# Point defects in crystals that contain vanadium compared by maximum atomic spin moment and gap between filled and empty levels

In this section we look at 8 point defects in crystals that contain vanadium, whose maximum atomic spin moment and gap between filled and empty levels were calculated with PBE in GPAW 26.7.0 and are given in the table below. All crystal structures had first been relaxed with PBEsol, and the calculations were then carried out on those structures.

<table>
<tr><th>crystal</th><th>crystal structure</th><th>defect</th><th>max. spin moment of an atom (μB)</th><th>gap between filled and empty levels (eV)</th></tr>
<tr><td>VGaC2</td><td>R3m</td><td>V-on-Ga antisite, cell of 28 atoms</td><td>0.0</td><td>0.000</td></tr>
<tr><td>Li3VO4</td><td>Pmn2_1</td><td>Cu interstitial, cell of 33 atoms</td><td>0.3</td><td>0.000</td></tr>
<tr><td>Hf2TiVO8</td><td>Cm</td><td>12.5% N</td><td>0.0</td><td>1.715</td></tr>
<tr><td>Li2VCuS4</td><td>P-42m</td><td>Mo-doped, cell of 32 atoms</td><td>0.5</td><td>0.079</td></tr>
<tr><td>Ta3VO10</td><td>Amm2</td><td>10% N</td><td>0.2</td><td>0.748</td></tr>
<tr><td>TaV2SbO10</td><td>P4</td><td>V vacancy, cell of 27 atoms</td><td>0.8</td><td>0.407</td></tr>
<tr><td>VCoNiSi3</td><td>R3m</td><td>Co-on-Si antisite (next to 3 Co and 1 Ni), cell of 24 atoms</td><td>1.0</td><td>0.253</td></tr>
<tr><td>VFeSb</td><td>half-Heusler</td><td>Fe vacancy, cell of 23 atoms</td><td>0.8</td><td>0.000</td></tr>
</table>

Within this set of crystals, the maximum atomic spin moment and the gap between filled and empty levels vary without any clear connection between them.